Calculated lattice parameter c, mean nearest-neighbour distance, density and minimum direct gap of crystals of space group Pna2_1

The lattice parameter c, mean nearest-neighbour distance, density and minimum direct gap of 6 crystals of space group Pna2_1 are collected here. Each value is the result of a calculation with HSE06 in the unnamed code.

| crystal | c (Å) | mean nearest-neighbour distance (Å) | density (g/cm³) | minimum direct gap (eV) |
|---|---|---|---|---|
| CdSiN2 | 5.2417 | 1.87 | 5.9 | 3.4 |
| CdGeN2 | 5.4164 | 1.95 | 6.8 | 2.3 |
| ZnP2 | 5.0233 | 2.24 | 3.5 | 2.6 |
| CdP2 | 5.2076 | 2.30 | 4.1 | 2.4 |
| ZnHgSe2 | 6.8724 | 2.52 | 6.7 | 1.0 |
| CdHgS2 | 6.8081 | 2.55 | 6.1 | 1.3 |

The mean nearest-neighbour distance is largest for CdHgS2, at 2.55 Å, and smallest for CdSiN2, at 1.87 Å. Where the minimum direct gap is larger, the mean nearest-neighbour distance is mostly smaller. ZnP2 and CdGeN2 go against this. Although ZnP2 has the larger minimum direct gap of the two (2.6 eV and 2.3 eV), its mean nearest-neighbour distance of 2.24 Å is larger than the 1.95 Å of CdGeN2.